### Calculated defect formation energy and maximum shift of a host atom of point defects in crystals that contain oxygen

I calculated the defect formation energy and maximum shift of a host atom of 11 point defects in crystals that contain oxygen with PET-OMat-S, using UPET, and the values are collected below.

| crystal | crystal structure | defect | defect formation energy (eV) | max. shift of a host atom (Å) |
|---|---|---|---|---|
| SiGeO4 | P2_1/c | Si-on-Ge antisite, cell of 36 atoms | −2.9 | 0.09 |
| MgZnSn2O6 | R3 | Mg-on-Zn antisite, cell of 40 atoms | −2.8 | 0.03 |
| La2O3 | P-3m1 | La vacancy, +1.5% biaxial strain in the (0001) plane, cell of 29 atoms | 11.8 | 0.99 |
| BaTaO3 | cubic perovskite | Ba vacancy, cell of 34 atoms | 1.1 | 0.06 |
| ScNbSi2O8 | I-4m2 | Nb-on-Si antisite (site 1 of 2), cell of 36 atoms | 2.6 | 0.22 |
| MgZn2O3 | P-3m1 | Mg-on-Zn antisite, +3% biaxial strain in the (0001) plane, cell of 24 atoms | −2.8 | 0.03 |
| YTaO4 | P2/c | Ta-on-Y antisite, cell of 24 atoms | 5.5 | 0.36 |
| MgZnCdO3 | Cm | Mg vacancy, +1% biaxial strain in the (11-20) plane, cell of 23 atoms | 7.1 | 0.17 |
| ZnO | wurtzite | Zn vacancy, cell of 35 atoms | 5.3 | 0.25 |
| ScZnAlO4 | R3m | Zn vacancy, cell of 27 atoms | 5.5 | 0.17 |
| TiIr2RuO8 | Pmmm | Ru-on-Ir antisite (site 2 of 2), cell of 24 atoms | −0.8 | 0.01 |

As a tendency, I see a larger maximum shift of a host atom in the crystals whose defect formation energy is higher. Compared with the Si-on-Ge antisite in SiGeO4, the Ru-on-Ir antisite in TiIr2RuO8 has a higher defect formation energy (−0.8 eV against −2.9 eV) and still a maximum shift of a host atom that is smaller (0.01 Å against 0.09 Å). The Mg vacancy in MgZnCdO3 and the Zn vacancy in ZnO are a further exception: the Mg vacancy in MgZnCdO3 has the higher defect formation energy (7.1 eV against 5.3 eV), yet its maximum shift of a host atom is smaller than that of the Zn vacancy in ZnO (0.17 Å against 0.25 Å). The highest defect formation energy I found is that of the La vacancy in La2O3 (11.8 eV). The lowest defect formation energy is that of the Si-on-Ge antisite in SiGeO4 (−2.9 eV).

Defect energies here are for neutral defects, with atoms exchanged with the pure elements.